# Results for crystals of space group Cmmm that contain sulfur: density, mean nearest-neighbour distance and Debye temperature

Using UPET 0.3.1 at the PET-OMat-S level, we calculated the density, mean nearest-neighbour distance and Debye temperature of 16 crystals of space group Cmmm that contain sulfur. The values are listed below.

```
crystal	density (g/cm³)	mean nearest-neighbour distance (Å)	elastic Debye temperature (K)
VSnS4	3.922	2.406	353.63
Cd3SnS4	5.554	2.763	270.17
Ge4SeS3	4.649	2.730	326.69
CaSnS2	3.804	2.893	323.78
Ge3SnS4	4.521	2.737	323.17
RuSiS4	4.096	2.311	448.44
MoSnS4	4.346	2.451	309.50
Rb2Pt3Se2S2	6.478	2.721	100.20
W2TeS6O3	4.351	2.165	366.96
W2SO9	5.512	1.789	645.47
Pb4TeSeS2	7.603	3.077	183.87
SnPb3S4	6.795	2.966	220.19
ReW2S6O3	4.815	2.136	403.71
Mg3PbSe2S2	4.750	2.713	309.78
TiNbS4	3.673	2.407	330.58
TiRuS4	4.103	2.358	314.54
```

The highest Debye temperature here is that of W2SO9, 645.47 K, and the lowest is found for Rb2Pt3Se2S2, 100.20 K. There is a general tendency for the Debye temperature to fall as the mean nearest-neighbour distance rises: a larger mean nearest-neighbour distance mostly goes with a lower Debye temperature. CaSnS2 and MoSnS4 go against this tendency. The mean nearest-neighbour distance is larger for CaSnS2 (2.893 Å) than for MoSnS4 (2.451 Å), whereas the Debye temperature of CaSnS2, 323.78 K, is higher than that of MoSnS4, 309.50 K. The same is true of Cd3SnS4 and Rb2Pt3Se2S2. With a mean nearest-neighbour distance of 2.763 Å, Cd3SnS4 sits above Rb2Pt3Se2S2 at 2.721 Å, yet the Debye temperature of Cd3SnS4 (270.17 K) is higher than that of Rb2Pt3Se2S2 (100.20 K).